I calculated the defect formation energy and maximum gap near the Fermi level of 8 point defects in crystals that contain tin with PBEsol. The program used was Quantum ESPRESSO. The results are collected in the table.

```
crystal,crystal structure,defect,defect formation energy (eV),max. gap near the Fermi level (eV)
SnO2,I4/m,"Sn vacancy, cell of 35 atoms",7.0,1.5
Mg2GeSnO6,R3,"Sn interstitial, cell of 41 atoms",6.6,1.7
Si3SnO8,C2,"Sn-on-Si antisite (site 1 of 2), cell of 24 atoms",4.8,3.3
Ba2ZrSnO6,I4/m,"O vacancy (site 2 of 2), cell of 29 atoms",4.5,2.5
GeSn3O8,Cmmm,"O vacancy (site 2 of 3), cell of 23 atoms",3.7,1.3
AlInSn2O6,R3,"In interstitial, cell of 41 atoms",2.9,0.8
SiGeSn2C4,P-4m2,"Ge-on-Si antisite, cell of 32 atoms",1.1,1.2
SiSn3O8,R-3,"H interstitial, cell of 25 atoms",0.7,1.2
```

When the maximum gap near the Fermi level is larger, the defect formation energy is usually higher too. One exception can be seen when the Sn-on-Si antisite in Si3SnO8 is compared with the Sn vacancy in SnO2. The Sn-on-Si antisite in Si3SnO8 has the larger maximum gap near the Fermi level, 3.3 eV against 1.5 eV. But its defect formation energy is lower, 4.8 eV against 7.0 eV. I split the table into two groups. The 3 crystals that contain silicon have a mean defect formation energy of 2.2 eV. For the rest, the mean is 4.9 eV. The defect formation energy ranges from 0.7 eV for the H interstitial in SiSn3O8 to 7.0 eV for the Sn vacancy in SnO2. Two conditions apply to the defects. They are neutral. Their energies are taken relative to the pure elements, with which atoms are exchanged.